Crystals that contain silicon: transverse speed of sound and density

Calculations with PBE in VASP were performed for 16 crystals that contain silicon, and the resulting transverse speed of sound and density are collected in the table below.

```
crystal    structure  transverse speed of sound (km/s)  density (g/cm³)
HfSiO4      I4_1/amd                               3.9              6.8
WSiC2         P6_3mc                               3.4              8.3
Si3Ge3N8          R3                               5.1              4.6
VSi2          P6_422                               5.7              4.6
TiSiO4          Pmma                               3.8              1.9
MoSiC2         P-4m2                               3.6              5.2
MgSiO3           R3c                               6.0              3.9
ZnSiCl6          R-3                               2.3              3.0
SiGe           P-6m2                               3.7              3.8
SiSe2          I-42d                               2.0              3.8
Si4SnC5         P3m1                               6.0              4.2
HgSiBiN         P3m1                               1.4              7.9
Si2Se3S           C2                               2.1              3.4
Si2GeSnO8       P2/m                               5.0              5.5
WMoSi4          C2/m                               4.8              8.0
NiRuSi2       Pmn2_1                               4.0              6.9
```

No consistent connection is found between the transverse speed of sound and the density of the crystals listed.